Maximum zone-centre phonon frequency without LO shift and density in a set of crystals that contain palladium

Here we look at 10 crystals that contain palladium. Their maximum zone-centre phonon frequency without LO shift and density were calculated with PET-OMAD-S in UPET 0.3.1 and are given in the table.

| crystal | max. phonon at Γ, no LO shift (cm⁻¹) | density (g/cm³) |
|---|---|---|
| CoPdSi4 (P4/mmm) | 382 | 5.50 |
| LaPd2Si2 (I4/mmm) | 359 | 7.65 |
| ZnAl4Pd (I422) | 313 | 4.90 |
| LaPd5 (P6/mmm) | 256 | 10.22 |
| AlPd (CsCl type) | 236 | 7.87 |
| Ca2AgPd2 (Immm) | 220 | 6.29 |
| ScPd3 (Cu3Au type) | 211 | 9.84 |
| InAuPdSb (P3m1) | 191 | 10.68 |
| In7Au4Pd (P-43m) | 160 | 10.50 |
| TiPd2Ir (Heusler) | 146 | 12.77 |

The density spans from 4.90 g/cm³ for ZnAl4Pd to 12.77 g/cm³ for TiPd2Ir. Crystals with a higher density mostly have a lower maximum zone-centre phonon frequency without LO shift. The tendency does not hold everywhere. Compare LaPd5 and Ca2AgPd2: the density is 10.22 g/cm³ for LaPd5 and 6.29 g/cm³ for Ca2AgPd2, while the maximum zone-centre phonon frequency without LO shift is 256 cm⁻¹ for LaPd5 and 220 cm⁻¹ for Ca2AgPd2, so the maximum zone-centre phonon frequency without LO shift of LaPd5 is higher.